### Point defects in crystals that contain selenium: calculated substitution energy and change in volume per atom

This table contains 10 point defects in crystals that contain selenium. Their substitution energy and change in volume per atom were computed in the unnamed code with r2SCAN+SOC.

| crystal | crystal structure | defect | substitution energy (eV) | change in volume (%) |
|---|---|---|---|---|
| Sc2SeO2 | I4/mmm | Cl-doped, cell of 25 atoms | -0.11 | 0.00 |
| Cu2ZnSnSe4 | I-42m | Li-doped, cell of 40 atoms | -1.84 | 0.49 |
| PbSe2 | I4/mcm | Cl-doped, cell of 24 atoms | -0.38 | 0.65 |
| CuAg2PSe4 | I-4 | As-doped, cell of 40 atoms | 0.26 | 0.87 |
| ZnCu2GeSe4 | I-42m | Al-doped, cell of 32 atoms | 0.08 | 0.97 |
| Mo3Se4 | R-3 | I-doped, cell of 28 atoms | 0.04 | 1.01 |
| In2CuAsSe2 | I-4m2 | Sb-doped, cell of 30 atoms | 1.52 | 1.42 |
| In2Ni3Se2 | R-3m | Te-doped, cell of 28 atoms | 0.88 | 1.48 |
| Cu4SeO | P-43m | Br-doped, cell of 24 atoms | 2.20 | 1.55 |
| GaCuSiSe4 | I-4 | Cd-doped, cell of 35 atoms | 0.83 | 1.62 |

The substitution energy ranges from -1.84 eV for Li-doped Cu2ZnSnSe4 to 2.20 eV for Br-doped Cu4SeO. Where the change in volume per atom is larger, the substitution energy is mostly higher too.

An exception is found in I-doped Mo3Se4 and As-doped CuAg2PSe4: the change in volume per atom of I-doped Mo3Se4 is larger (1.01 % against 0.87 %), yet its substitution energy is lower (0.04 eV against 0.26 eV). A deviation of the same kind is observed for Cd-doped GaCuSiSe4 relative to Sb-doped In2CuAsSe2. The change in volume per atom of Cd-doped GaCuSiSe4 is larger, at 1.62 % against 1.42 %, but a lower substitution energy is obtained for it (0.83 eV against 1.52 eV).